The table lists the mean nearest-neighbour distance, c-axis lattice thermal conductivity at 300 K and density of 6 crystals of space group P3m1, calculated with PET-MAD-S 1.6 in UPET. The mean atomic mass column follows from the formulas and is not an outcome of the calculations.

\begin{tabular}{lrrrr}
\hline
crystal & mean nearest-neighbour distance (Å) & mean atomic mass (u) & c-axis lattice thermal conductivity at 300 K (W/(m K)) & density (g/cm³) \\
\hline
CdHgS2 & 2.55 & 94 & 1.19 & 6.08 \\
Ga2InSb2P & 2.55 & 88 & 6.93 & 5.25 \\
YScInN3 & 2.32 & 48 & 8.99 & 6.28 \\
Zn6SeS5 & 2.34 & 53 & 15.63 & 4.35 \\
ScAl3N4 & 1.91 & 23 & 42.15 & 3.32 \\
Si5Ge & 2.36 & 36 & 49.51 & 2.87 \\
\hline
\end{tabular}

Mean nearest-neighbour distance and mean atomic mass broadly go together in this set, with a larger mean nearest-neighbour distance usually matched by a higher mean atomic mass. Si5Ge and YScInN3 run against this tendency. The mean nearest-neighbour distance of Si5Ge is larger (2.36 Å against 2.32 Å), yet its mean atomic mass is lower (36 u against 48 u).